### Crystals that contain indium: minimum direct gaps

We calculate the minimum direct gaps of 11 crystals that contain indium with PBE in VASP 6.6.1, and the following table reports the results. All structures enter these calculations after a prior relaxation with r2SCAN. The mean atomic mass does not come from the calculations. It follows directly from the formula.

| crystal | structure | minimum direct gap (eV) | mean atomic mass (u) |
|---|---|---|---|
| Sr2VInO6 | Fm-3m | 1.7 | 43.70 |
| In2O3 | P-3m1 | 0.8 | 55.53 |
| In2O3 | C2/m | 0.8 | 55.53 |
| In2O3 | Ia-3 | 1.1 | 55.53 |
| Cs2InAgCl6 | Fm-3m | 1.0 | 70.12 |
| InP | wurtzite | 0.7 | 72.90 |
| ZnIn2Se4 | I-4 | 1.1 | 87.27 |
| ZnIn2Se4 | Aem2 | 1.0 | 87.27 |
| ZnIn2Se4 | spinel | 0.3 | 87.27 |
| ZnIn2Se4 | I-42m | 0.9 | 87.27 |
| InI | Cmcm | 1.3 | 120.86 |

Among these crystals, Sr2VInO6 has the largest minimum direct gap, 1.7 eV, and ZnIn2Se4 (spinel) the smallest, 0.3 eV. In this table the minimum direct gap and the mean atomic mass show no clear relation.